Listed are 10 crystals of space group R-3m that contain selenium and their density and volume per atom. The calculations used PBE+D3(BJ) and were carried out in GPAW. Unlike the other columns, the mean atomic mass needs no calculation. The formula fixes it.

```
crystal   mean atomic mass (u)  density (g/cm³)  volume per atom (Å³)
Bi2Te2Se                 150.4              7.9                  31.5
Bi3SbSe6                 122.3              7.4                  27.6
Bi2Se2S                  121.6              7.4                  27.1
Sb2Te2Se                 115.5              6.5                  29.5
Sb2Se3                    96.1              6.1                  26.1
In2Se3                    93.3              6.3                  24.8
Cd2SeS                    84.0              6.6                  21.2
NbSe2                     83.6              6.6                  21.2
Y2Se3                     82.9              5.0                  27.4
Zn2SeS                    60.4              5.8                  17.2
```

Bi2Te2Se has the largest volume per atom in the table, 31.5 Å³. The smallest volume per atom belongs to Zn2SeS, at 17.2 Å³. Where the volume per atom is larger, the mean atomic mass is mostly higher too. Compare Y2Se3 with In2Se3. With 27.4 Å³ against 24.8 Å³, Y2Se3 has the larger volume per atom. Its mean atomic mass, however, is lower, at 82.9 u against 93.3 u.